Reflectance at 589 nm and extinction coefficient at 589 nm for a set of crystals of three elements

The table below lists reflectance at 589 nm and extinction coefficient at 589 nm for 7 crystals of three elements. All values were calculated at the PBEsol level with Elk. All calculations used geometries relaxed beforehand with r2SCAN.

```
crystal           structure  reflectance at 589 nm (%)  extinction coefficient at 589 nm
Ta3NbAl12             Im-3m                      53.30                              2.74
Y3AlN                 Pm-3m                      57.69                              3.57
Ti3NbAl12             Im-3m                      49.08                              2.75
Ca3SnO                Pm-3m                      42.22                              1.91
NbPbO3     cubic perovskite                       9.44                              0.50
PbTiO3     cubic perovskite                      29.85                              0.03
CdHgS2               P4/mmm                      35.38                              0.55
```

The highest extinction coefficient at 589 nm in the table belongs to Y3AlN (3.57), the lowest to PbTiO3 (0.03). Crystals with a higher reflectance at 589 nm tend to have a higher extinction coefficient at 589 nm as well, though not in every case. The tendency does not hold for Ta3NbAl12 compared with Ti3NbAl12. With a higher reflectance at 589 nm (53.30 %, against 49.08 % for Ti3NbAl12), Ta3NbAl12 has a lower extinction coefficient at 589 nm, 2.74 against 2.75.